### Computed formation energy and lattice parameter a of crystals of space group Im-3m that contain germanium

The table below lists the formation energy and lattice parameter a of 8 crystals of space group Im-3m that contain germanium. I calculated all values with PBEsol in CP2K 2026.2.

| crystal | formation energy (eV/atom) | a (Å) |
|---|---|---|
| AlNi4Ge3 | −0.1999 | 5.85 |
| InNi4Ge3 | −0.0324 | 6.00 |
| Ti4Co7Ge6 | −0.4919 | 7.60 |
| Ta4Co7Ge6 | −0.2627 | 7.66 |
| Zr4Co7Ge6 | −0.5922 | 7.83 |
| Zr4Ni7Ge6 | −0.6496 | 7.89 |
| Zr4Ir7Ge6 | −0.7500 | 8.18 |
| Zr4Pt7Ge6 | −0.7417 | 8.31 |

- The lattice parameter a ranges from 5.85 Å for AlNi4Ge3 to 8.31 Å for Zr4Pt7Ge6.
- Crystals with a higher formation energy mostly have a smaller lattice parameter a.
- Compare InNi4Ge3 with AlNi4Ge3. Although InNi4Ge3 has the higher formation energy, −0.0324 eV/atom against −0.1999 eV/atom, its lattice parameter a of 6.00 Å is larger than that of AlNi4Ge3, 5.85 Å.